### Change in volume per atom, maximum atomic spin moment and distance to the site's neighbours of point defects in crystals that contain oxygen

Using GPAW with PBEsol, we calculated the change in volume per atom, maximum atomic spin moment and distance to the site's neighbours of 10 point defects in crystals that contain oxygen. The table summarises these values.

```
crystal   crystal structure                      defect  change in volume (%)  max. spin moment of an atom (μB)  mean distance to neighbours (Å)
CuAuO                  Cmme  Co-doped, cell of 24 atoms                 -0.82                              1.86                            1.812
SiGeO4                 Cmmm   V-doped, cell of 24 atoms                  2.78                              0.96                            1.907
ZnGeO3                  R-3  Au-doped, cell of 40 atoms                  2.35                              0.51                            2.162
GeO2                 rutile                     6.25% P                  7.70                              0.33                            2.189
Ta2O5                  Cmmm                       20% P                 16.19                              0.31                            2.436
YAl3O6                   R3                    16.7% Ge                  5.28                              0.23                            2.117
Y2Si2O7                C2/m                    16.7% Al                  1.61                              0.23                            1.761
SiO2               P4_32_12                       25% B                -12.40                              0.15                            1.458
Al2O3                  C2/m                     8.33% F                  2.58                              0.13                            1.952
Sr3AlO4F             I4/mcm  Cd-doped, cell of 36 atoms                  3.19                              0.12                            2.083
```

Crystals with a larger change in volume per atom mostly have a larger distance to the site's neighbours as well, although this is a tendency rather than a strict rule. An exception appears with V-doped SiGeO4 and Au-doped ZnGeO3. The distance to the site's neighbours of V-doped SiGeO4 is smaller (1.907 Å, against 2.162 Å for Au-doped ZnGeO3), even though V-doped SiGeO4 has the larger change in volume per atom (2.78 %, against 2.35 %).